### Calculated ionisation energy, electron affinity, band gap and net spin moment per atom for single layers

The following table gives calculated values of ionisation energy, electron affinity, band gap and net spin moment per atom for 6 single layers. All calculations used MS2 and were run in GPAW 26.7.0. Before the calculations, each structure was relaxed using PBEsol.

| crystal | ionisation energy (eV) | electron affinity (eV) | band gap (eV) | net moment per atom (μB) |
|---|---|---|---|---|
| CrSnTe3 | 4.962 | 4.66 | 0.3 | 0.600 |
| CrGeTe3 | 5.026 | 4.68 | 0.3 | 0.599 |
| CrSiTe3 | 5.110 | 4.49 | 0.6 | 0.600 |
| CoBr2 | 6.115 | 4.88 | 1.2 | 1.000 |
| HfVS4 | 6.368 | 6.29 | 0.0 | 0.171 |
| CuF2 | 7.771 | 5.75 | 2.0 | 0.333 |

A larger electron affinity mostly goes with a higher ionisation energy in this table. The trend does not hold for every pair. CrSnTe3 has the larger electron affinity (4.66 eV against 4.49 eV), yet its ionisation energy is lower than that of CrSiTe3 (4.962 eV against 5.110 eV). Averaged over the 3 crystals that contain tellurium, the ionisation energy is 5.033 eV, compared with 6.751 eV for the remaining crystals.